### Crystals of space group R-3m that contain selenium: band gap and formation energy

In this experiment 9 crystals of space group R-3m that contain selenium were calculated with HSE06 in the unnamed plane-wave code, and their band gap and formation energy are set out below. Unlike the other quantities, the mean atomic mass requires no calculation beyond the formula.

| crystal | band gap (eV) | formation energy (eV/atom) | mean atomic mass (u) |
|---|---|---|---|
| Sn2SeS3 | 1.6 | -0.4145 | 69 |
| InCuSe2 | 0.0 | -0.3820 | 84 |
| Pt4GeSe5 | 0.0 | -0.0785 | 125 |
| GaCuSe2 | 1.0 | -0.3779 | 73 |
| KInSe2 | 2.0 | -0.9666 | 78 |
| CoNiSe2 | 0.0 | -0.2669 | 69 |
| SnPb6Se7 | 0.6 | -0.5763 | 137 |
| Sn2Pb3Se5 | 0.3 | -0.5199 | 125 |
| InAuSe2 | 0.0 | -0.2301 | 117 |

On the whole, the formation energy is lower where the band gap is larger. The tendency fails for Sn2SeS3 relative to SnPb6Se7: the band gap is larger for Sn2SeS3 (1.6 eV, as against 0.6 eV), whereas the formation energy is higher (-0.4145 eV/atom, as against -0.5763 eV/atom).